**Computed maximum atomic orbital moment and net spin moment per atom for crystals that contain gallium**

PBEsol+SOC calculations performed in VASP provide the maximum atomic orbital moment and net spin moment per atom of the 10 crystals that contain gallium collected here. The crystal structures used here had previously been relaxed with r2SCAN. Of the quantities in the table, the mean atomic mass alone is fixed by the formula and is not a calculated result.

```
crystal      structure  max. orbital moment of an atom (μB)  net moment per atom (μB)  mean atomic mass (u)
GaFeCo2        Heusler                                 0.05                     1.248                 60.86
AlGaFe2Co4      P4/nmm                                 0.05                     1.244                 55.52
AlGaFe2Co4      P4/mmm                                 0.05                     1.242                 55.52
Mn2GaAgTe4       I-42m                                 0.03                     1.239                 99.73
GaNi3       Cu3Au type                                 0.02                     0.182                 61.45
Ga2Ni9Ge         P-3m1                                 0.01                     0.138                 61.69
Ga2CoIr         P4/mmm                                 0.01                     0.087                 97.65
Ga4Co3Ir         Im-3m                                 0.01                     0.067                 80.99
Ga4CoIr3         Im-3m                                 0.02                     0.056                114.31
GaNi9Ge2         P-3m1                                 0.01                     0.051                 61.93
```

A larger net spin moment per atom is, for most entries, accompanied by a larger maximum atomic orbital moment. This does not apply to every pair. Ga2Ni9Ge has a larger net spin moment per atom than Ga4CoIr3 (0.138 μB and 0.056 μB) and nevertheless a smaller maximum atomic orbital moment (0.01 μB and 0.02 μB).